Each row gives one of 12 films that contain nitrogen. The columns hold the surface energy, mean nearest-neighbour distance, electron affinity and minimum direct gap, as calculated with PBE in VASP 6.6.1.

| crystal | crystal structure | film | surface energy (J/m²) | mean nearest-neighbour distance (Å) | electron affinity (eV) | minimum direct gap (eV) |
|---|---|---|---|---|---|---|
| Ti2N2O(010) | Cmc2_1 | 12.1 Å | 1.3 | 1.83 | 2.756 | 1.9 |
| AlBPN(11-20) | P3m1 | 7.9 Å | 1.2 | 1.71 | 3.504 | 1.7 |
| CsLaNF(11-20) | R3m | 5.8 Å | 0.4 | 2.45 | 1.264 | 0.6 |
| MgSiN2(11-20) | R3m | 9.3 Å | 0.9 | 1.78 | 3.195 | 1.5 |
| ScInN2(010) | Pmmn | 4.6 Å | 0.9 | 2.22 | 2.968 | 1.6 |
| AlGa2P2N(010) | Cm | 5.5 Å | 0.9 | 2.06 | 4.603 | 1.0 |
| Al3PN2(100) | Imm2 | 10.0 Å | 1.1 | 1.95 | 3.709 | 1.8 |
| YN(001) | rock salt | 17.2 Å | 1.0 | 2.40 | 3.046 | 0.2 |
| Y2Si3N4O3(100) | P-42_1m | 11.5 Å | 2.4 | 1.76 | 2.911 | 1.7 |
| CaCN2(11-20) | R-3m | 3.7 Å | 0.5 | 1.50 | 1.956 | 3.5 |
| GaN(001) | rock salt | 8.5 Å | 0.8 | 2.11 | 4.448 | 1.6 |
| Al3GaPN3(11-20) | P3m1 | 4.9 Å | 1.1 | 1.91 | 3.727 | 1.7 |

CaCN2(11-20) has the largest minimum direct gap in the table, at 3.5 eV. YN(001) has the smallest, at 0.2 eV. Sorting by mean nearest-neighbour distance roughly sorts by minimum direct gap in the opposite direction. The match is not exact. Ti2N2O(010) and AlBPN(11-20) do not fit the tendency. The mean nearest-neighbour distance is 1.83 Å for Ti2N2O(010) and 1.71 Å for AlBPN(11-20). The minimum direct gap is 1.9 eV for Ti2N2O(010) and 1.7 eV for AlBPN(11-20), so the minimum direct gap of Ti2N2O(010) is larger.